Mean nearest-neighbour distance, elastic constant C33, elastic constant C44 and shear modulus of crystals that contain gallium

In this exercise we look at 10 crystals that contain gallium. For each one, the mean nearest-neighbour distance, elastic constant C33, elastic constant C44 and shear modulus were calculated with PET-OMAD-S, using UPET.

```
crystal     structure  mean nearest-neighbour distance (Å)  C33 (GPa)  C44 (GPa)  shear modulus (GPa)
CaAl2Ga2        P-3m1                               2.6759         58       34.0                 16.9
Ga6BiSb5        P-4m2                               2.6549         68       32.5                 24.2
Ga3BiP2         I-4m2                               2.4354         91       41.3                 30.1
GaInSe2        P4/mmm                               2.8188         92       17.8                 19.8
SrGa4            Fmmm                               2.7116         97       13.2                 15.4
YGa2           P6/mmm                               2.6454        101       52.5                 54.1
ScGaO3            R3c                               1.9601        247       78.2                 76.6
Ga7AsN6           R3m                               1.9748        253       48.4                 58.9
AlGa2In3N6       P3m1                               1.9931        305       56.4                 68.0
Ga3InN4        I4/mmm                               2.1094        336      163.9                120.8
```

As a rule, shear modulus and elastic constant C44 move together in this table. A higher shear modulus tends to come with a higher elastic constant C44, though not in every case. Compare Ga6BiSb5 and CaAl2Ga2. Ga6BiSb5 has the higher shear modulus, 24.2 GPa against 16.9 GPa. But its elastic constant C44, 32.5 GPa, is lower than the 34.0 GPa of CaAl2Ga2.